The change in volume per atom, density of states near the Fermi level and distance to the site's neighbours in this table come from PBEsol calculations in GPAW and cover 12 point defects in crystals that contain germanium.

| crystal | crystal structure | defect | change in volume (%) | DOS within 0.4 eV of the Fermi level (states/eV per atom) | mean distance to neighbours (Å) |
|---|---|---|---|---|---|
| Pt3Ge2 | Cmcm | 25% Bi | 6.874 | 0.4 | 2.76 |
| Ge5C3 | Pmm2 | 8.33% P | 4.071 | 0.1 | 2.31 |
| NaAlGe | P4/nmm | 25% Hf | −6.654 | 0.4 | 3.19 |
| Cu3Ge | P-6m2 | 16.7% Fe | 0.107 | 0.5 | 2.62 |
| WSiGe | I4mm | 11.1% Sb | 1.954 | 0.2 | 2.73 |
| Ge | R-3 | B-doped, cell of 32 atoms | −3.219 | 0.1 | 2.14 |
| Ge3Sn | P-4m2 | 16.7% Al | 0.659 | 0.3 | 2.51 |
| Ca2Cd6SiGe | P4mm | 8.33% In | 0.427 | 0.4 | 2.96 |
| Si4Ge5Sn | R3m | Al-doped, cell of 30 atoms | 0.593 | 0.1 | 2.47 |
| GeSn | zinc blende | 25% Al | −4.438 | 0.3 | 2.51 |
| HfTiSiGe | Pm | 25% As | 0.056 | 0.4 | 2.71 |
| W3Si5Ge | Fmm2 | As-doped, cell of 27 atoms | 0.894 | 0.2 | 2.66 |

On the whole, distance to the site's neighbours rises with density of states near the Fermi level in this table, with some exceptions. One case against the trend: for Cu3Ge with 16.7% Fe the density of states near the Fermi level is 0.5 states/eV per atom and the distance to the site's neighbours is 2.62 Å, for WSiGe with 11.1% Sb the density of states near the Fermi level is 0.2 states/eV per atom and the distance to the site's neighbours is 2.73 Å. The higher density of states near the Fermi level here comes with the smaller distance to the site's neighbours. Ge3Sn with 16.7% Al and As-doped W3Si5Ge likewise do not fit. Of the two, Ge3Sn with 16.7% Al has the higher density of states near the Fermi level, 0.3 states/eV per atom as opposed to 0.2 states/eV per atom, yet I get a distance to the site's neighbours of 2.51 Å for Ge3Sn with 16.7% Al, which is smaller than the 2.66 Å of As-doped W3Si5Ge. Distance to the site's neighbours ranges from 2.14 Å for B-doped Ge up to 3.19 Å for NaAlGe with 25% Hf.